Calculations with PBEsol, run in Quantum ESPRESSO, gave the mean nearest-neighbour distance and density of 11 crystals of space group R3m that contain arsenic, which are listed in the table. The column for mean atomic mass was filled in from the formulas, not from the calculations.

| crystal | mean atomic mass (u) | mean nearest-neighbour distance (Å) | density (g/cm³) |
|---|---|---|---|
| Ca3AsPO8 | 27 | 1.778 | 3.774 |
| AlGa6As4P3 | 60 | 2.395 | 4.605 |
| Cu3AsSe3S | 67 | 2.352 | 5.920 |
| Al3BAs4 | 49 | 2.312 | 3.942 |
| In5Sb4As | 114 | 2.762 | 5.676 |
| Al2AsP | 40 | 2.391 | 3.073 |
| Ga4InSb3As2 | 91 | 2.568 | 5.527 |
| ZrHf2AsC | 107 | 2.446 | 10.254 |
| Ga2AsP | 61 | 2.380 | 4.767 |
| In2AsP | 84 | 2.568 | 5.209 |
| Al5As4N | 45 | 2.285 | 3.683 |

The mean atomic mass and the mean nearest-neighbour distance mostly rose together: crystals with a higher mean atomic mass generally showed a larger mean nearest-neighbour distance. Cu3AsSe3S did not follow this tendency. Its mean atomic mass was higher than that of AlGa6As4P3 (67 u against 60 u), yet its mean nearest-neighbour distance was smaller, at 2.352 Å against 2.395 Å.

It should be kept in mind that calculations of this kind do not establish that every crystal here can be made. Some are known only on paper.